Table entries give the minimum direct gap, volume per atom and density for 8 crystals that contain lanthanum. These values come from r2SCAN+D4 calculations carried out in the unnamed plane-wave code.

| crystal | structure | minimum direct gap (eV) | volume per atom (Å³) | density (g/cm³) |
|---|---|---|---|---|
| LaCuO2 | R-3m | 2.75 | 17.96 | 5.42 |
| LaGaO3 | Imma | 4.37 | 11.70 | 7.28 |
| LaGaO3 | R-3c | 4.68 | 11.70 | 7.28 |
| LaAlO3 | R-3c | 4.45 | 10.83 | 6.56 |
| La4TeSO4 | Cmmm | 2.87 | 21.02 | 6.16 |
| LaClO | P4/nmm | 4.55 | 19.45 | 5.42 |
| La2O3 | P-3m1 | 4.34 | 16.30 | 6.64 |
| LaBiTeO2 | I4mm | 1.55 | 21.07 | 8.00 |

La4TeSO4 and LaBiTeO2 have nearly the same volume per atom, at 21.02 Å³ and 21.07 Å³. Their densities, however, differ clearly: 6.16 g/cm³ and 8.00 g/cm³. In this table, the volume per atom and the density show no clear relation. A crystal's density is set by the mean mass of its atoms and the volume each atom occupies. It is the mass divided by the volume. With u and Å³ as units, multiplication by 1.6605 yields g/cm³.